### Calculated effective electron mass, band gap and volume per atom of crystals that contain tellurium

The table gives effective electron mass, band gap and volume per atom for 11 crystals that contain tellurium, calculated with PBEsol in GPAW 26.7.0.

```
crystal     structure  electron mass (mₑ)  band gap (eV)  volume per atom (Å³)
Cd4TeSe2S       P-42m                 0.1          0.445                  28.5
Zn3Te2Se       C222_1                 0.1          1.171                  25.8
Zn3TeSe2       P6_3mc                 0.1          0.541                  24.1
MgZnCd2Te4      P-42m                 0.1          1.149                  32.1
Mg2ZnHgTe4         Cm                 0.1          0.937                  32.2
Zn3Te2S         I-4m2                 0.1          1.042                  24.7
Mg4Te3Se        I-42m                 0.2          2.199                  31.4
Mg4TeSeS2        P3m1                 0.2          1.370                  25.8
Cd2PbTe3         Imm2                 0.3          1.114                  37.7
K9Te3H2F        P-3m1                 0.5          2.961                  29.1
Sr2WTeO8          I-4                 1.0          3.046                  14.5
```

The tendency is for the band gap to be larger in crystals whose effective electron mass is larger. Cd2PbTe3 goes against this. Its effective electron mass is larger than that of Zn3Te2Se (0.3 mₑ against 0.1 mₑ), yet its band gap is smaller (1.114 eV against 1.171 eV).